Young's modulus and elastic constant C44 of crystals of space group I4/mcm

The table lists the Young's modulus and elastic constant C44 of 16 crystals of space group I4/mcm, calculated with PBEsol in VASP 6.6.1. The formula alone determines the mean atomic mass given in the table.

| crystal | mean atomic mass (u) | Young's modulus (GPa) | C44 (GPa) |
|---|---|---|---|
| Cs3MgCl5 | 67 | 19.12 | 10.71 |
| KBrF4 | 32 | 23.31 | 10.73 |
| KAgF4 | 37 | 27.59 | 10.11 |
| NaGaTe2 | 87 | 28.07 | 11.41 |
| CsInSe2 | 101 | 28.89 | 9.63 |
| KInSe2 | 78 | 34.34 | 10.12 |
| InTe | 121 | 41.62 | 18.53 |
| AlTlSe2 | 97 | 43.02 | 14.86 |
| Sc2Fe | 49 | 61.14 | 8.56 |
| InAu2 | 170 | 87.79 | 25.85 |
| In2Rh | 111 | 110.22 | 48.43 |
| In2Ir | 141 | 121.08 | 51.80 |
| Ta2Co | 140 | 226.38 | 79.79 |
| Ta2Ni | 140 | 234.18 | 91.69 |
| Hf2Si | 128 | 256.96 | 127.49 |
| Ni2B | 43 | 297.56 | 97.60 |

The highest elastic constant C44 in the table belongs to Hf2Si (127.49 GPa), the lowest to Sc2Fe (8.56 GPa). Where the elastic constant C44 is higher, the Young's modulus is mostly higher too. The tendency fails for KBrF4 and Sc2Fe. Although KBrF4 has the higher elastic constant C44 (10.73 GPa against 8.56 GPa), its Young's modulus is lower (23.31 GPa against 61.14 GPa).